**Calculated volume per atom and net spin moment per atom of crystals of three elements**

We look at 13 crystals of three elements. The table gives their volume per atom and net spin moment per atom. The values were calculated in VASP with PBEsol. The mean atomic mass was worked out from the formula. It is not a result of the calculations.

```
crystal            volume per atom (Å³)  mean atomic mass (u)  net moment per atom (μB)
V3MoO8 (C2/m)                    10.000                 31.40                     0.327
Fe3GeN (Cmcm)                    10.220                 50.83                     0.754
Mn2SiO4 (spinel)                 10.366                 28.85                     1.402
Co4SiGe (Pmn2_1)                 10.672                 56.07                     0.191
Al3Fe4Ni (Cmmm)                  11.123                 45.38                     0.164
CrCd2O4 (I4/mmm)                 11.400                 48.69                     0.000
LaVO3 (R-3c)                     11.691                 47.57                     0.400
BaCoO3 (P6_3/mmc)                12.894                 48.85                     0.200
MnRu2Ge (Heusler)                13.024                 82.43                     0.760
YRu3Pb2 (P6/mmm)                 19.967                134.42                     0.111
Mn5SeS4 (Cm)                     21.323                 48.19                     2.355
NdAu2Sn2 (I4/mmm)                23.798                155.12                     0.710
Gd2TeSe (R-3m)                   26.370                130.27                     0.000
```

Of all the crystals, Gd2TeSe has the largest volume per atom. It is 26.370 Å³. At the other end stands V3MoO8, with 10.000 Å³. There is a trend. A larger volume per atom tends to go with a higher mean atomic mass.

The trend has exceptions. One is LaVO3. Its volume per atom is 11.691 Å³, above the 10.220 Å³ of Fe3GeN. But its mean atomic mass, 47.57 u, is lower than the 50.83 u of Fe3GeN. The tendency fails for Mn5SeS4 and Co4SiGe too. For Mn5SeS4, the volume per atom is 21.323 Å³. For Co4SiGe, it is 10.672 Å³. So Mn5SeS4 has the larger volume per atom. But the mean atomic mass of Mn5SeS4 is 48.19 u, and that of Co4SiGe is 56.07 u. The mean atomic mass of Mn5SeS4 is therefore lower. On average, the volume per atom is 11.270 Å³ for the crystals that contain oxygen, of which there are 5. It is 17.062 Å³ for the rest.